We calculated the band gaps of 12 crystals that contain gallium with PBE, running the calculations in Quantum ESPRESSO 7.5. The table gathers the results. The geometry of each crystal comes from an earlier relaxation with PBEsol, a separate method. The mean atomic mass in the table is not a result of the calculations. It follows directly from the chemical formula.

| crystal | structure | mean atomic mass (u) | band gap (eV) |
|---|---|---|---|
| GaIn2BN4 | P3m1 | 45.78 | 0.473 |
| GaIn2N3 | Pm | 56.90 | 0.000 |
| Al2GaInN4 | P4/mmm | 36.82 | 1.183 |
| Cr3GaN | Pm-3m | 47.94 | 0.000 |
| YSc3Ga3N7 | R3m | 37.93 | 0.552 |
| Sr2GaSbO6 | Fm-3m | 46.27 | 1.155 |
| Sc2GaN3 | P-3m1 | 33.61 | 0.804 |
| Sc3Al2GaN6 | C2/m | 28.55 | 1.005 |
| GaCuSe2 | P-4m2 | 72.80 | 0.000 |
| Ga3InB2N6 | P3m1 | 35.80 | 0.997 |
| Sc2GaBN4 | P3m1 | 28.31 | 2.522 |
| GaCuS2 | I-42d | 49.35 | 0.864 |

There is a tendency here, though not a strict law. A higher mean atomic mass generally goes with a smaller band gap. Not every pair follows this rule. Sr2GaSbO6 has a higher mean atomic mass than Sc2GaN3 (46.27 u against 33.61 u), yet its band gap is larger: 1.155 eV against 0.804 eV.

If we take only the crystals that contain boron, there are 3 of them, and their mean band gap is 1.331 eV. The remaining ones come to 0.618 eV. A close match in mean atomic mass does not mean a close match in band gap. With 28.55 u and 28.31 u, Sc3Al2GaN6 and Sc2GaBN4 are nearly equal in mean atomic mass, yet their band gap is 1.005 eV and 2.522 eV.